Films that contain phosphorus and their minimum direct gap, ionisation energy and electron affinity

Here we collect the minimum direct gap, ionisation energy and electron affinity of 7 films that contain phosphorus. The values come from calculations with PBE+D3(BJ), run in SIESTA. Before these calculations, the structures were relaxed with a different method, r2SCAN.

```
crystal,crystal structure,film,minimum direct gap (eV),ionisation energy (eV),electron affinity (eV)
CsCd4P3(11-20),R-3m,4.3 Å,1.30,2.97,1.664
Ga6Sb2AsP3(100),C2,18.4 Å,0.82,4.72,3.900
In5Sb2AsP2(010),Cm,8.7 Å,1.10,4.75,3.647
InB3Sb2P2(11-20),R3m,7.4 Å,0.88,4.88,4.254
In3AsP2(11-20),P3m1,8.5 Å,1.30,5.00,3.699
MgGeP2(010),Pna2_1,4.1 Å,1.61,5.58,3.967
Al2AsP(11-20),R3m,3.9 Å,2.25,5.68,3.488
```

Of all crystals here, Al2AsP(11-20) has the highest ionisation energy, with 5.68 eV. At the other end is CsCd4P3(11-20), with 2.97 eV. Crystals with a larger minimum direct gap mostly have a higher ionisation energy as well. An exception is CsCd4P3(11-20). Its minimum direct gap of 1.30 eV is larger than the 0.88 eV of InB3Sb2P2(11-20). Its ionisation energy of 2.97 eV is lower than the 4.88 eV of InB3Sb2P2(11-20).